The maximum shift of a host atom and defect formation energy of point defects in crystals that contain indium

We calculated the maximum shift of a host atom and defect formation energy for 18 point defects in crystals that contain indium with PET-OMat-S in UPET. The results are given in the table.

| crystal | crystal structure | defect | max. shift of a host atom (Å) | defect formation energy (eV) |
|---|---|---|---|---|
| ScInSi2O7 | C2 | Si vacancy, cell of 32 atoms | 1.12 | 14.637 |
| AlInAsP | P3m1 | As vacancy (site 3 of 3), cell of 35 atoms | 0.33 | 3.740 |
| AlGa4InP6 | Cm | In interstitial, cell of 25 atoms | 2.49 | 2.851 |
| Y2Al2GaInN6 | P1 | N vacancy (site 1 of 6), cell of 35 atoms | 0.37 | 2.622 |
| InCuO2 | R-3m | Cu interstitial, −2% biaxial strain in the (0001) plane, cell of 29 atoms | 0.40 | 2.115 |
| AlGa2InAs4 | P-4m2 | As vacancy (next to 2 Ga and 2 In), cell of 63 atoms | 0.56 | 2.095 |
| MgIn4CdSe8 | F-43m | Se vacancy (next to 1 Cd and 3 In), cell of 27 atoms | 1.79 | 2.079 |
| GaIn4As5 | R3m | As vacancy (site 2 of 5), cell of 29 atoms | 0.30 | 2.074 |
| AlInSbP | P3m1 | Sb-on-Al antisite, cell of 36 atoms | 0.27 | 1.749 |
| InAuSe2 | – | Au-on-Se antisite (4-fold site), sheet, cell of 36 atoms | 0.24 | 1.725 |
| InTlN2 | P3m1 | Tl-on-In antisite (site 2 of 2), cell of 32 atoms | 0.09 | 1.650 |
| GaInAsP | R3m | As-on-In antisite, −0.75% biaxial strain in the (0001) plane, cell of 28 atoms | 0.10 | 1.582 |
| In7Sb2As5 | Immm | In vacancy (site 3 of 4), cell of 27 atoms | 0.15 | 1.209 |
| Sc2InN3 | P-3m1 | N vacancy (site 2 of 4), cell of 35 atoms | 0.03 | 1.187 |
| AlGa2InSb4 | R3m | Al interstitial, cell of 33 atoms | 2.71 | 1.020 |
| MnInNi2 | Heusler | Mn-on-Ni antisite, cell of 32 atoms | 0.05 | 0.974 |
| InPd5As | P4/mmm | In-on-As antisite, cell of 28 atoms | 0.11 | 0.910 |
| AlGa3InAs5 | R3m | Al-on-Ga antisite (site 2 of 3), cell of 30 atoms | 0.01 | -0.285 |

The defect formation energy was highest for the Si vacancy in ScInSi2O7 and lowest for the Al-on-Ga antisite in AlGa3InAs5, with values of 14.637 eV and -0.285 eV. On the whole, the defect formation energy was higher where the maximum shift of a host atom was larger. This did not hold for the Al interstitial in AlGa2InSb4 and the As vacancy in AlInAsP. Although the maximum shift of a host atom was larger for the Al interstitial in AlGa2InSb4 (2.71 Å) than for the As vacancy in AlInAsP (0.33 Å), the defect formation energy of the Al interstitial in AlGa2InSb4 (1.020 eV) was lower than that of the As vacancy in AlInAsP (3.740 eV).